This page gives calculated defect formation energy and maximum gap near the Fermi level for 12 point defects in crystals that contain selenium. The calculations were done in GPAW 26.7.0 at the PBEsol level.

```
crystal,crystal structure,defect,defect formation energy (eV),max. gap near the Fermi level (eV)
MgZnSe2,Cm,"Se vacancy (next to 4 Zn), +0.8% biaxial strain in the (10-10) plane, cell of 31 atoms",3.6,1.3
ZnCdSe2,R3m,"Se vacancy (next to 1 Cd and 3 Zn), +2% biaxial strain in the (0001) plane, cell of 27 atoms",3.2,1.3
Pb4TeSe3,R-3m,"Se vacancy (site 2 of 2), cell of 31 atoms",2.3,0.2
Ga2Se3,Cc,"Ga vacancy (site 2 of 2), cell of 29 atoms",1.4,1.0
Bi2Sb2Te3Se3,–,"Se-on-Sb antisite (3-fold site), sheet, cell of 20 atoms",1.2,0.3
Mg2Zn2SeS3,P3m1,"Mg interstitial, cell of 33 atoms",1.1,0.6
GeSe2,Fdd2,"Ge vacancy (site 1 of 2), cell of 35 atoms",0.9,1.2
As2Se3,–,"Se vacancy (site 1 of 2), sheet, cell of 29 atoms",0.7,1.4
Mg2Zn3SeS4,R3m,"Se-on-S antisite (site 2 of 4), cell of 30 atoms",0.3,1.8
Pb2SeS,P3m1,"Se-on-S antisite, cell of 36 atoms",0.0,1.0
Cd6SeS5,Cm,"Li interstitial, cell of 25 atoms",-0.2,0.8
LaLuSc2Se6,P3m1,"La-on-Sc antisite (site 2 of 2), cell of 30 atoms",-1.1,0.8
```

The highest defect formation energy in the table belongs to the Se vacancy in MgZnSe2 (3.6 eV), the lowest defect formation energy to the La-on-Sc antisite in LaLuSc2Se6 (−1.1 eV). Sorting by defect formation energy does not bring the maximum gap near the Fermi level into any recognisable order.